Computed minimum direct gap, mean nearest-neighbour distance and formation energy of crystals that contain zinc

For 6 crystals that contain zinc we calculated the minimum direct gap, mean nearest-neighbour distance and formation energy with optPBE-vdW in VASP 6.6.1, and the table collects the results. The mean atomic mass is not a calculated result. It follows directly from the formula.

```
crystal             minimum direct gap (eV)  mean atomic mass (u)  mean nearest-neighbour distance (Å)  formation energy (eV/atom)
Zn2SiSnAs4 (I-4)                       0.17                 72.16                                 2.47                      -0.176
ZnInPTe (R3m)                          0.24                 84.69                                 2.51                      -0.342
ZnCuAgSiSe4 (I-4)                      0.15                 72.60                                 2.42                      -0.357
Zn2AlAuTe4 (I-42m)                     0.51                108.14                                 2.69                      -0.382
Zn2AlAgTe4 (I-42m)                     0.88                 97.00                                 2.69                      -0.416
ZnCdTe2 (P3m1)                         0.52                108.25                                 2.74                      -0.428
```

In general, a larger minimum direct gap comes with a larger mean nearest-neighbour distance in this table, with some exceptions. One pair that breaks the pattern is Zn2AlAgTe4 and ZnCdTe2. The minimum direct gap of Zn2AlAgTe4 is 0.88 eV and that of ZnCdTe2 is 0.52 eV, yet the mean nearest-neighbour distance of Zn2AlAgTe4, 2.69 Å, is smaller than the 2.74 Å of ZnCdTe2.

Keep in mind that a calculation of this kind cannot show whether each of these crystals can actually be made. Some of them exist only on paper.